## Calculated minimum direct gaps of crystals that contain magnesium

We calculated the minimum direct gaps of 6 crystals that contain magnesium with HSE06+D3(BJ)-ATM, running the unnamed code, and the values are set out in the table below. All structures used here had first been relaxed with PBE. Unlike the other columns, the mean atomic mass was not calculated but taken from the chemical formula.

```
crystal           mean atomic mass (u)  minimum direct gap (eV)
MgZn2Cd2S5 (R3m)                  54.0                    2.602
MgZnO2 (P3m1)                     30.4                    3.410
Mg4As2O9 (P-3c1)                  26.1                    4.933
Mg4As2O9 (P-3)                    26.1                    2.942
Mg3ZnO4 (R-3m)                    25.3                    4.926
Na2MgC2O6 (R-3)                   17.3                    6.534
```

The minimum direct gap ranged from 2.602 eV for MgZn2Cd2S5 to 6.534 eV for Na2MgC2O6. Crystals with a higher mean atomic mass tended to have a smaller minimum direct gap. One exception was MgZnO2: its mean atomic mass was higher than that of Mg4As2O9 (P-3) (30.4 u against 26.1 u), yet its minimum direct gap, 3.410 eV, was larger than the 2.942 eV of Mg4As2O9 (P-3).